### Maximum zone-centre phonon frequency without LO shift, density and lattice parameter a for crystals of the CsCl type that contain cadmium, as calculated

Calculations with PET-OMat-S in UPET 0.3.1 give the maximum zone-centre phonon frequency without LO shift, density and lattice parameter a for the 11 crystals of the CsCl type that contain cadmium in the table below. Unlike the other columns, the mean atomic mass needs no calculation of this kind, since the formula alone fixes it.

```
crystal  mean atomic mass (u)  max. phonon at Γ, no LO shift (cm⁻¹)  density (g/cm³)   a (Å)
CdAu                      155                                 108.9            13.17  3.3912
CdAg                      110                                 121.6             9.37  3.3925
TmCd                      141                                 105.3             9.23  3.6987
CdCu                       88                                 154.4             8.97  3.1938
GdCd                      135                                 104.3             8.23  3.7888
LaCd                      126                                  97.3             6.84  3.9375
YCd                       101                                 120.1             6.33  3.7515
ScCd                       79                                 165.9             5.86  3.5453
BaCd                      125                                  80.2             5.32  4.2716
MgCd                       68                                 172.8             5.23  3.5143
CaCd                       76                                 139.2             4.43  3.8510
```

As a rule of thumb, a higher maximum zone-centre phonon frequency without LO shift goes with a lower mean atomic mass in this table, with some exceptions. CdAu and BaCd go against this. Although CdAu has the higher maximum zone-centre phonon frequency without LO shift of the two (108.9 cm⁻¹ and 80.2 cm⁻¹), its mean atomic mass of 155 u is higher than the 125 u of BaCd. The maximum zone-centre phonon frequency without LO shift is highest for MgCd, at 172.8 cm⁻¹, and lowest for BaCd, at 80.2 cm⁻¹.